### Table of crystals that contain silicon with minimum direct gaps

The table holds 20 crystals that contain silicon. It lists their minimum direct gaps. VASP was used to compute these with PBE+D3(BJ). All structures had been relaxed with PBE before this step. The mean atomic mass is not a calculated result. It follows from the formula.

```
crystal       structure  minimum direct gap (eV)  mean atomic mass (u)
Sr2Si              Pnma                      0.3                 67.78
Cs3La3Si2Br4         Cc                      0.7                 99.27
SiC                Imm2                      1.1                 20.05
Si4SnC5           I-4m2                      1.2                 29.11
SnSiO4          P-42_1m                      1.7                 35.13
SnSiO4         I4_1/amd                      1.9                 35.13
SiGe3O8              P2                      2.1                 31.16
SiGeO4             Cmmm                      2.7                 27.45
SiGeO4          P-42_1m                      2.8                 27.45
Si3Ge3N8             R3                      2.9                 29.59
SiC                P3m1                      2.9                 20.05
SiGeO4             Ima2                      3.9                 27.45
SiC            wurtzite                      3.9                 20.05
Si3N4            P6_3/m                      4.4                 20.04
CaMgSi2O6          C2/c                      5.0                 21.65
SiO2             rutile                      5.0                 20.03
SiO2             P6_322                      5.5                 20.03
SiO2           P4_12_12                      5.5                 20.03
SiO2                 Cc                      5.6                 20.03
SiO2             Pna2_1                      5.6                 20.03
```

- A similar mean atomic mass does not mean a similar minimum direct gap. SiC (P3m1) and SiO2 (Cc) show this. Their mean atomic masses are 20.05 u and 20.03 u, their minimum direct gaps 2.9 eV and 5.6 eV.
- The minimum direct gap mostly falls as the mean atomic mass grows. A few crystals may break this pattern.
- Si3Ge3N8 and SiC (Imm2) go against this tendency. Si3Ge3N8 has the higher mean atomic mass, 29.59 u against 20.05 u. Yet its minimum direct gap is larger, 2.9 eV against 1.1 eV.